## Films with (110) faces: minimum direct gap, surface energy and electron affinity

This table contains 14 films with (110) faces together with their minimum direct gap, surface energy and electron affinity, each calculated with r2SCAN+D4 as implemented in the unnamed code.

| crystal | crystal structure | film | minimum direct gap (eV) | surface energy (J/m²) | electron affinity (eV) |
|---|---|---|---|---|---|
| MgF2(110) | rutile | 16.4 Å | 6.992 | 0.866 | 2.3 |
| ThSiO4(110) | I4_1/amd | 10.1 Å | 4.745 | 1.391 | 2.5 |
| Mg3ZnO4(110) | P4/mmm | 6.3 Å | 3.620 | 1.152 | 1.9 |
| MgZnO2(110) | P4/mmm | 12.7 Å | 3.473 | 1.104 | 2.6 |
| MgO(110) | rock salt | 10.5 Å | 2.697 | 2.625 | 2.1 |
| BeTe(110) | zinc blende | 17.8 Å | 2.514 | 0.554 | 3.4 |
| ZnTe(110) | zinc blende | 8.7 Å | 2.359 | 0.405 | 3.1 |
| AgGaS2(110) | I-42d | 14.0 Å | 2.057 | 0.588 | 4.2 |
| ZnCdO2(110) | P4/mmm | 9.0 Å | 1.995 | 0.744 | 4.3 |
| Cu2SiS3(110) | Cmc2_1 | 16.3 Å | 1.836 | 0.602 | 3.9 |
| CdTe(110) | zinc blende | 11.7 Å | 1.749 | 0.350 | 3.8 |
| BP(110) | zinc blende | 8.0 Å | 1.406 | 2.329 | 5.1 |
| GaSb(110) | zinc blende | 8.8 Å | 1.306 | 0.661 | 4.0 |
| CdSiBi2(110) | I-42d | 11.5 Å | 0.493 | 0.450 | 4.1 |

With 5.1 eV, the electron affinity of BP(110) is the largest in the set. With 1.9 eV, that of Mg3ZnO4(110) is the smallest. Crystals with a larger electron affinity tend to have a smaller minimum direct gap, although not without exception. One deviation concerns AgGaS2(110) and CdTe(110): with 4.2 eV against 3.8 eV, AgGaS2(110) has the larger electron affinity, yet its minimum direct gap, 2.057 eV, is larger than the 1.749 eV of CdTe(110). Averaged over the 4 crystals that contain magnesium, the electron affinity is 2.2 eV, while the other crystals give a mean of 3.8 eV.